## Calculated surface energy and density of states near the Fermi level, films that contain rhenium

For 11 films that contain rhenium I ran PBEsol calculations in VASP 6.6.1. The table gives the resulting surface energy and density of states near the Fermi level.

\begin{tabular}{lrrrr}
\hline
crystal & crystal structure & film & surface energy (J/m²) & DOS within 0.2 eV of the Fermi level (states/eV per atom) \\
\hline
VReSi4(100) & C2/m & 19.1 Å & 2.683 & 0.372 \\
PtReTe2S2(110) & Imm2 & 15.3 Å & 0.445 & 0.411 \\
VReB4(11-20) & P-6m2 & 4.3 Å & 3.711 & 0.643 \\
Re2N(10-10) & P6\_3/mmc & 7.4 Å & 3.084 & 0.648 \\
TaRe2(110) & I4/mmm & 8.9 Å & 3.012 & 0.814 \\
ReMo4(100) & C2/m & 12.7 Å & 3.313 & 0.835 \\
ReW3(0001) & R-3m & 5.4 Å & 3.652 & 0.843 \\
ReW2(001) & Fmmm & 19.9 Å & 3.634 & 0.853 \\
RuRe(11-20) & R-3m & 8.1 Å & 3.292 & 1.017 \\
CoReP(010) & Pnma & 3.8 Å & 2.437 & 1.233 \\
AlGaNi4Re2(100) & C2/m & 7.1 Å & 2.522 & 1.337 \\
\hline
\end{tabular}

The surface energy does not track the density of states near the Fermi level here, as far as I can see. Of all entries, VReB4(11-20) has the highest surface energy (3.711 J/m²) and PtReTe2S2(110) the lowest (0.445 J/m²).